Here we give the band gap and formation energy of 6 crystals that contain tin. The values come from PBE calculations in Quantum ESPRESSO 7.5. Note one point about the mean atomic mass. It is taken from the formula, not calculated.

\begin{tabular}{lrrrr}
\hline
crystal & structure & band gap (eV) & mean atomic mass (u) & formation energy (eV/atom) \\
\hline
SiSnC & Pm & 0.0 & 52.94 & 0.62 \\
KLiSnN2 & P-4m2 & 0.5 & 38.55 & -0.04 \\
AgPdSn8 & C222 & 0.0 & 116.40 & -0.10 \\
HgSnTeS & P4/mmm & 0.0 & 119.74 & -0.10 \\
Au2SnS3 & Cc & 1.2 & 101.47 & -0.20 \\
Sr2ZrSnO6 & C2/m & 3.7 & 48.12 & -2.76 \\
\hline
\end{tabular}

The table shows a trend. When the formation energy is higher, the band gap is mostly smaller. Compare KLiSnN2 and AgPdSn8: formation energy -0.04 eV/atom and -0.10 eV/atom, band gap 0.5 eV and 0.0 eV. Here the crystal with the higher formation energy has the larger band gap, against the trend.